# Bulk modulus and Debye temperature of crystals that contain cadmium

Here we list bulk modulus and Debye temperature for 13 crystals that contain cadmium. The calculations used Stillinger-Weber and were run in LAMMPS.

| crystal | structure | bulk modulus (GPa) | elastic Debye temperature (K) |
|---|---|---|---|
| Zn2CdHg2Te5 | Imm2 | 46.5 | 170.63 |
| Zn3CdSeS3 | Cm | 79.4 | 332.75 |
| Cd6Te5Se | Cm | 44.3 | 197.89 |
| Zn4CdTe2Se2S | Cm | 72.6 | 277.96 |
| Zn3Cd2HgTe3Se3 | P31m | 55.6 | 210.54 |
| CdHgS2 | P-4m2 | 64.7 | 257.96 |
| Zn3CdTe2Se2 | Cmm2 | 63.9 | 251.52 |
| Zn3CdTe2Se2 | Fmm2 | 64.2 | 252.07 |
| Zn3Cd5SeS7 | P3m1 | 72.4 | 330.35 |
| Cd3Hg3Te4Se2 | P3m1 | 45.8 | 174.24 |
| Cd7Te5SeS | Cm | 46.2 | 209.88 |
| Zn3CdS4 | P-43m | 85.4 | 347.41 |
| CdS | P6_3mc | 61.1 | 331.77 |

Among these crystals, the Debye temperature of Zn3CdS4 is highest, at 347.41 K. The Debye temperature of Zn2CdHg2Te5 is lowest, at 170.63 K. Sorting by Debye temperature roughly sorts by bulk modulus too. Crystals with a higher Debye temperature mostly have a higher bulk modulus. CdS is an exception. Its Debye temperature is higher than that of CdHgS2 (331.77 K against 257.96 K). Yet its bulk modulus is lower: 61.1 GPa against 64.7 GPa. Cd6Te5Se and Zn2CdHg2Te5 are another exception. Cd6Te5Se has the higher Debye temperature (197.89 K against 170.63 K), but its bulk modulus is lower: 44.3 GPa against 46.5 GPa.